Below are 7 crystals that contain aluminium with their effective hole mass and minimum direct gap. Every value comes from a PBEsol calculation in VASP 6.6.1.

```
crystal,hole mass (mₑ),minimum direct gap (eV)
Al3InSb2As2 (P-4m2),0.14,0.8
Al3SbAs2 (I-4m2),0.20,1.1
Al2Se2S (Cm),0.80,1.2
LiAl4Ag3O8 (C2),4.17,1.4
AlGaS3 (Pmn2_1),1.13,1.4
Al2SnO5 (Pnma),4.00,2.6
TaNbAl2O8 (Pnc2),1.45,3.0
```

Of all entries, TaNbAl2O8 shows the largest minimum direct gap and Al3InSb2As2 the smallest minimum direct gap. The minimum direct gap and the effective hole mass tend to rise together: a larger minimum direct gap usually comes with a larger effective hole mass.

Compare TaNbAl2O8 with LiAl4Ag3O8: a larger minimum direct gap for TaNbAl2O8 (3.0 eV against 1.4 eV) comes with a smaller effective hole mass (1.45 mₑ against 4.17 mₑ). Averaged over the 3 crystals that contain oxygen, the minimum direct gap is 2.3 eV. For the remaining crystals it is 1.1 eV. Calculations of this kind do not show whether all of these crystals can be made. Some of them exist only on paper.